Young's modulus, elastic constant C44 and volume per atom of crystals of two elements

This table covers 7 crystals of two elements. For each, the Young's modulus, elastic constant C44 and volume per atom were computed with r2SCAN+D3(BJ). GPAW was used.

```
crystal    structure  Young's modulus (GPa)  C44 (GPa)  volume per atom (Å³)
Li3Bi          Fm-3m                  61.49         48                 18.25
CaB6           Pm-3m                 234.32         47                 10.01
NaH        rock salt                  54.37         25                 13.37
HgSe     zinc blende                  34.42         20                 29.33
AsI3             R-3                  18.68          7                 38.28
SnCl4          P-43m                  12.49          6                 29.65
CsCl       rock salt                  16.65          3                 41.79
```

A tendency is seen between elastic constant C44 and volume per atom. Where the elastic constant C44 is higher, the volume per atom is mostly smaller. One exception is Li3Bi compared with CaB6: Li3Bi has the higher elastic constant C44 of the two (48 GPa against 47 GPa), yet its volume per atom is larger (18.25 Å³ against 10.01 Å³). Of all entries, the volume per atom of CsCl is largest (41.79 Å³). That of CaB6 is smallest (10.01 Å³).